Carbon-doped crystals that contain nitrogen: calculated change in volume per atom, substitution energy and density of states near the Fermi level

We used the unnamed code with PBEsol to calculate the change in volume per atom, substitution energy and density of states near the Fermi level of 7 carbon-doped crystals that contain nitrogen, and the table summarizes what came out.

| crystal | crystal structure | defect | change in volume (%) | substitution energy (eV) | DOS within 0.4 eV of the Fermi level (states/eV per atom) |
|---|---|---|---|---|---|
| AlGa4P2N3 | R3m | C-doped, cell of 30 atoms | -0.5 | 2.0 | 0.07 |
| Ti2BrN | P-6m2 | C-doped, −1% biaxial strain in the (0001) plane, cell of 36 atoms | 0.1 | 1.8 | 0.58 |
| HfTi4N5 | R-3m | C-doped, cell of 40 atoms | 0.3 | 1.7 | 0.37 |
| HfTaNb4N6 | Amm2 | C-doped, cell of 24 atoms | 0.4 | 1.3 | 0.30 |
| InBSbN | R3m | C-doped, cell of 28 atoms | 0.1 | 1.3 | 0.12 |
| Cr2N | P-31m | C-doped, cell of 27 atoms | 0.4 | 1.2 | 1.04 |
| Ga2AsN | R3m | C-doped, cell of 28 atoms | -0.6 | 1.1 | 0.13 |

We see no clear connection between the substitution energy and the density of states near the Fermi level among these crystals. The substitution energy is highest for C-doped AlGa4P2N3 (2.0 eV) and lowest for C-doped Ga2AsN (1.1 eV). Defect energies are given for neutral defects, with the pure elements as the source and sink of atoms.